## Tin vacancies: defect formation energy, outward shift of the neighbours and maximum shift of a host atom

We calculate the defect formation energy, outward shift of the neighbours and maximum shift of a host atom of 11 tin vacancies with PBE, using GPAW, and collect the results below.

| crystal | crystal structure | defect | defect formation energy (eV) | mean outward shift of neighbours (Å) | max. shift of a host atom (Å) |
|---|---|---|---|---|---|
| GeSnSe4 | – | Sn vacancy, sheet, cell of 35 atoms | 3.5 | -0.16 | 0.69 |
| SiGe2Sn | R3m | Sn vacancy, cell of 27 atoms | 1.8 | -0.47 | 0.66 |
| Si3Ge4Sn | Amm2 | Sn vacancy, cell of 31 atoms | 1.8 | -0.32 | 0.60 |
| Ge5Sn3 | P3m1 | Sn vacancy (site 1 of 3), cell of 31 atoms | 2.1 | -0.34 | 0.52 |
| SiGe6Sn3 | R3m | Sn vacancy (site 2 of 3), cell of 29 atoms | 1.8 | -0.47 | 0.50 |
| Ge2Sn | P3m1 | Sn vacancy (site 2 of 2), cell of 23 atoms | 2.4 | -0.31 | 0.48 |
| Si3GeSnC3 | Pmm2 | Sn vacancy, cell of 31 atoms | 0.2 | 0.16 | 0.41 |
| SnBiSbTe4 | – | Sn vacancy, sheet, cell of 27 atoms | 1.5 | -0.10 | 0.38 |
| Si2SnC3 | P3m1 | Sn vacancy, cell of 23 atoms | 4.5 | 0.04 | 0.17 |
| SiSnC2 | P3m1 | Sn vacancy (site 1 of 2), cell of 31 atoms | 4.8 | 0.08 | 0.16 |
| Ge2Sn4Te5Se | P3m1 | Sn vacancy (site 4 of 4), cell of 35 atoms | 0.9 | 0.04 | 0.16 |

Crystals with a larger outward shift of the neighbours mostly have a smaller maximum shift of a host atom. One exception is the Sn vacancy in GeSnSe4 compared with the Sn vacancy in SiGe6Sn3. Its outward shift of the neighbours is larger (-0.16 Å against -0.47 Å), while its maximum shift of a host atom is larger (0.69 Å against 0.50 Å). We treat the defects as neutral and take their energies for atoms exchanged with the pure elements.